**Minimum direct gap, electron affinity and ionisation energy, films that contain magnesium**

Table lists 8 films that contain magnesium with minimum direct gap, electron affinity and ionisation energy, calculated with PBEsol+D3(BJ) in GPAW. Crystal structures were relaxed with r2SCAN before these calculations.

```json
[
  {"crystal": "Mg2Ge(111)", "crystal structure": "antifluorite", "film": "11.0 Å", "minimum direct gap (eV)": 0.81, "electron affinity (eV)": 2.870, "ionisation energy (eV)": 3.33},
  {"crystal": "MgTe(110)", "crystal structure": "rock salt", "film": "16.7 Å", "minimum direct gap (eV)": 0.53, "electron affinity (eV)": 4.330, "ionisation energy (eV)": 4.77},
  {"crystal": "MgZnSe2(10-10)", "crystal structure": "R-3m", "film": "5.5 Å", "minimum direct gap (eV)": 1.01, "electron affinity (eV)": 4.178, "ionisation energy (eV)": 5.19},
  {"crystal": "Mg2Zn4Te3S3(010)", "crystal structure": "Cm", "film": "18.5 Å", "minimum direct gap (eV)": 1.29, "electron affinity (eV)": 4.029, "ionisation energy (eV)": 5.32},
  {"crystal": "MgHg2Te2S(11-20)", "crystal structure": "P3m1", "film": "4.5 Å", "minimum direct gap (eV)": 1.82, "electron affinity (eV)": 3.668, "ionisation energy (eV)": 5.49},
  {"crystal": "MgHg2S3(11-20)", "crystal structure": "P3m1", "film": "8.2 Å", "minimum direct gap (eV)": 1.34, "electron affinity (eV)": 4.604, "ionisation energy (eV)": 5.94},
  {"crystal": "MgBeSe2(11-20)", "crystal structure": "P3m1", "film": "7.8 Å", "minimum direct gap (eV)": 3.02, "electron affinity (eV)": 3.032, "ionisation energy (eV)": 6.04},
  {"crystal": "NaMgF3(001)", "crystal structure": "Pnma", "film": "8.0 Å", "minimum direct gap (eV)": 5.88, "electron affinity (eV)": 2.095, "ionisation energy (eV)": 7.98}
]
```

Range of ionisation energy: from 3.33 eV for Mg2Ge(111) to 7.98 eV for NaMgF3(001). In most rows a higher ionisation energy goes with a larger minimum direct gap. MgTe(110) and Mg2Ge(111) go against the trend. Ionisation energy: 4.77 eV and 3.33 eV. Minimum direct gap: 0.53 eV and 0.81 eV, so the minimum direct gap of MgTe(110) is smaller.